For 15 crystals that contain titanium, the formation energy and volume per atom were calculated with PBE, using CP2K, and are given below. No calculation was needed for the mean atomic mass, which followed from the formula. Volumes from PBE are usually slightly larger than measured ones, which makes the densities slightly too low.

| crystal | structure | formation energy (eV/atom) | mean atomic mass (u) | volume per atom (Å³) |
|---|---|---|---|---|
| TiNb3 | P2/m | 0.0056 | 82 | 17.864 |
| TiIrSi2 | P2_1/m | −0.5768 | 74 | 14.364 |
| LaTiSe2N | I2_12_12_1 | −1.4099 | 72 | 20.444 |
| TiNb | Pmmn | 0.0922 | 70 | 17.903 |
| TiWN2 | P3m1 | −0.8262 | 65 | 11.914 |
| TiCo6Mo | P4/mmm | −0.1178 | 62 | 11.446 |
| HfTi6TaSi8 | Pmm2 | −0.4728 | 54 | 15.244 |
| TiVSiGe | Cm | −0.3323 | 50 | 14.836 |
| Sr2ZrTiO6 | I4/m | −3.2147 | 41 | 13.323 |
| TiAl | P3m1 | −0.1044 | 37 | 16.852 |
| TiAl | WC type | −0.2512 | 37 | 16.718 |
| TiGeO4 | P-42_1m | −2.2165 | 31 | 10.349 |
| TiSiSN2 | Cm | −1.0774 | 27 | 14.585 |
| TiO2 | Fd-3m | −2.9848 | 27 | 24.637 |
| TiSi3O8 | R3m | −2.6956 | 22 | 19.043 |

The largest volume per atom in the table, 24.637 Å³, was found for TiO2. The smallest, 10.349 Å³, was found for TiGeO4. Within this table, no clear connection was found between the volume per atom of a crystal and its mean atomic mass. TiIrSi2 and TiSiSN2 had nearly the same volume per atom, 14.364 Å³ and 14.585 Å³, but clearly different mean atomic masses, 74 u and 27 u.